### Maximum shift of a host atom and outward shift of the neighbours of germanium vacancies

I calculated the maximum shift of a host atom and outward shift of the neighbours of 9 germanium vacancies with PBEsol, using the unnamed plane-wave code, and collect the results in the table below.

| crystal | crystal structure | defect | max. shift of a host atom (Å) | mean outward shift of neighbours (Å) |
|---|---|---|---|---|
| Ge15Sn | P3m1 | Ge vacancy (site 3 of 15), cell of 47 atoms | 0.62 | -0.45 |
| Si11Ge3 | Cm | Ge vacancy (site 3 of 3), cell of 55 atoms | 0.52 | -0.40 |
| SiGe7 | P3m1 | Ge vacancy (site 3 of 7), cell of 71 atoms | 0.40 | -0.39 |
| SiGe | P2_1/m | Ge vacancy (next to 3 Ge and 1 Si), +2% biaxial strain in the (001) plane, cell of 63 atoms | 0.38 | -0.34 |
| Si4GeSn | P-1 | Ge vacancy, cell of 35 atoms | 0.56 | -0.31 |
| Ge7Sn | Pmn2_1 | Ge vacancy (site 6 of 7), cell of 31 atoms | 0.51 | -0.27 |
| TiSiGe | Fdd2 | Ge vacancy, cell of 35 atoms | 0.17 | -0.05 |
| PdPtSiGe | Pmc2_1 | Ge vacancy, cell of 31 atoms | 0.12 | -0.05 |
| GeC | P3m1 | Ge vacancy (site 3 of 5), cell of 29 atoms | 0.21 | 0.20 |

The maximum shift of a host atom ranges from 0.12 Å for the Ge vacancy in PdPtSiGe to 0.62 Å for the Ge vacancy in Ge15Sn. As a rule, though not without exception, a crystal with a larger maximum shift of a host atom has a smaller outward shift of the neighbours here. I find a departure from this tendency in the Ge vacancy in Si4GeSn and the Ge vacancy in SiGe7. The maximum shift of a host atom is 0.56 Å for the Ge vacancy in Si4GeSn and 0.40 Å for the Ge vacancy in SiGe7, so it is larger for the Ge vacancy in Si4GeSn, yet the outward shift of the neighbours of the Ge vacancy in Si4GeSn, -0.31 Å, is larger than the -0.39 Å of the Ge vacancy in SiGe7. Averaged over the 3 crystals that contain tin, the maximum shift of a host atom is 0.56 Å. For the other crystals the mean is 0.30 Å.